For 8 films that contain zirconium, I calculated the density of states near the Fermi level and work function with optB88-vdW as implemented in SIESTA 5.4.2. The results are collected in the following table. Before these calculations, I relaxed all structures with PBE.

| crystal | crystal structure | film | DOS within 0.2 eV of the Fermi level (states/eV per atom) | work function (eV) |
|---|---|---|---|---|
| LiZrTa(10-10) | P6_3/mmc | 16.5 Å | 1.0 | 3.04 |
| ZrInCuBi(100) | P4/nmm | 8.4 Å | 0.6 | 3.94 |
| ZrTe(100) | Pnma | 11.1 Å | 0.8 | 4.62 |
| ZrP2(010) | Pnma | 3.5 Å | 0.4 | 4.42 |
| ZrSiGe(010) | Fdd2 | 9.1 Å | 0.6 | 3.47 |
| Zr3CN2(010) | Immm | 9.3 Å | 0.2 | 2.62 |
| ZrNbZn2(010) | Amm2 | 4.7 Å | 0.7 | 3.19 |
| ZrTiSi4(010) | P2_1/m | 3.6 Å | 0.5 | 4.20 |

For these crystals, knowing the density of states near the Fermi level says little about the work function. The smallest work function in this set is that of Zr3CN2(010) (2.62 eV), and the largest is that of ZrTe(100) (4.62 eV).